## Table of Young's modulus, transverse speed of sound and Poisson's ratio for crystals of space group Pm-3m that contain sulfur

This report covers 16 crystals of space group Pm-3m that contain sulfur. Their Young's modulus, transverse speed of sound and Poisson's ratio were obtained from PBEsol calculations carried out with VASP 6.6.1. The mean atomic mass in the table is not a result of the calculations but follows directly from the formula.

```
crystal  Young's modulus (GPa)  mean atomic mass (u)  transverse speed of sound (km/s)  Poisson's ratio
Ca4TeS3                   87.5                  48.0                             3.330           0.2282
Ca4SO3                   153.1                  30.0                             4.523           0.2145
Y4P3S                    158.8                  60.1                             3.744           0.2241
S                         52.9                  32.1                             2.403           0.4098
Sr3CaS4                   88.7                  53.9                             3.215           0.2319
Pb4SeS3                   79.7                 125.5                             1.997           0.2705
Ba3PbS4                   66.1                  93.4                             2.266           0.2722
Sr4SeS3                   81.6                  65.7                             2.888           0.2333
BaMg3S4                   93.3                  42.3                             3.434           0.2496
Cd4S3O                   103.0                  70.2                             2.475           0.3132
Y3PbS4                   110.8                  75.3                             2.729           0.2891
Sc3MnS4                  139.7                  39.8                             3.744           0.2730
La4TeS3                   97.3                  97.4                             2.491           0.2963
Ba3MgS4                   69.0                  70.6                             2.600           0.2679
Li8SO3                   111.8                  11.3                             4.875           0.2210
La4SeS3                  108.5                  91.3                             2.639           0.2921
```

Crystals with a higher Poisson's ratio tend to have a lower transverse speed of sound, though this is not a strict rule. An example that breaks the trend is Sc3MnS4, which has a higher Poisson's ratio than Sr4SeS3 (0.2730 and 0.2333) but a transverse speed of sound that is higher (3.744 km/s and 2.888 km/s). The Poisson's ratio spans the range from 0.2145 for Ca4SO3 to 0.4098 for S. Averaged over the 3 crystals that contain calcium, the Poisson's ratio is 0.2249. For the remaining crystals the average is 0.2779.